**Table of calculated elastic constant C44, volume per atom and elastic constant C12: crystals of three elements**

The values in this table come from MACE-MPA-0 calculations in MACE 0.3.16 and cover the elastic constant C44, volume per atom and elastic constant C12 of 18 crystals of three elements.

```
crystal,structure,C44 (GPa),volume per atom (Å³),C12 (GPa)
MgZrN2,P3m1,41.08,13.1,125
V3FeSi4,R3,53.89,12.6,125
HfTaSi2,R-3m,115.77,17.7,57
TaAu3S4,P-43m,3.37,25.4,11
ZnAl5O8,F-43m,137.76,9.5,165
Zr2InSi,P6_3/mmc,78.62,22.4,70
NbAl5Pt2,I4/mmm,73.57,15.2,96
PbTiO3,P4mm,32.95,14.4,81
FeNi2Pt,Heusler,106.97,12.7,213
CdSnO3,R32,45.89,13.4,133
TaMoN2,P6_3/mmc,141.02,10.4,319
Sc2InPd,F-43m,47.58,19.5,76
Ta5V5N12,P321,102.86,10.3,161
HfNbC2,P-3m1,95.84,12.5,149
CoNi2Sn,F-43m,95.75,13.0,176
Hf3CN2,I4/mmm,160.98,11.8,191
LuAuSn,half-Heusler,45.68,24.4,72
ZnGeCl6,R-3,10.30,23.5,8
```

A higher elastic constant C12 tends to go with a smaller volume per atom in this table. FeNi2Pt departs from this tendency: its elastic constant C12 is higher than that of Ta5V5N12 (213 GPa against 161 GPa), yet its volume per atom is larger (12.7 Å³ against 10.3 Å³).